This page collects calculated band gap and volume per atom for 6 crystals of four elements. The calculations used PBEsol in Quantum ESPRESSO. The mean atomic mass is not a calculated result. It follows from the formula.

\begin{tabular}{lrrrr}
\hline
crystal & structure & band gap (eV) & mean atomic mass (u) & volume per atom (Å³) \\
\hline
AlInSbN & P3m1 & 0.0 & 69 & 21.319 \\
Fe2PbS2O & Pmmn & 0.0 & 67 & 17.401 \\
W2Mo2Si5Ge3 & Pm & 0.0 & 76 & 13.878 \\
ScIn3B2N6 & Cm & 0.5 & 41 & 11.564 \\
MgSc2GeO6 & P4/mmm & 1.0 & 28 & 10.170 \\
SrCaSn2O6 & Fm-3m & 1.4 & 46 & 13.242 \\
\hline
\end{tabular}

The mean band gap is 0.8 eV for the 3 crystals that contain oxygen. It is 0.2 eV for all other entries. The band gap and the mean atomic mass tend to move in opposite directions. SrCaSn2O6 breaks the pattern when set beside ScIn3B2N6. Its band gap is larger (1.4 eV against 0.5 eV). Its mean atomic mass, however, is higher (46 u against 41 u). Band gaps calculated with PBEsol are usually smaller than measured ones.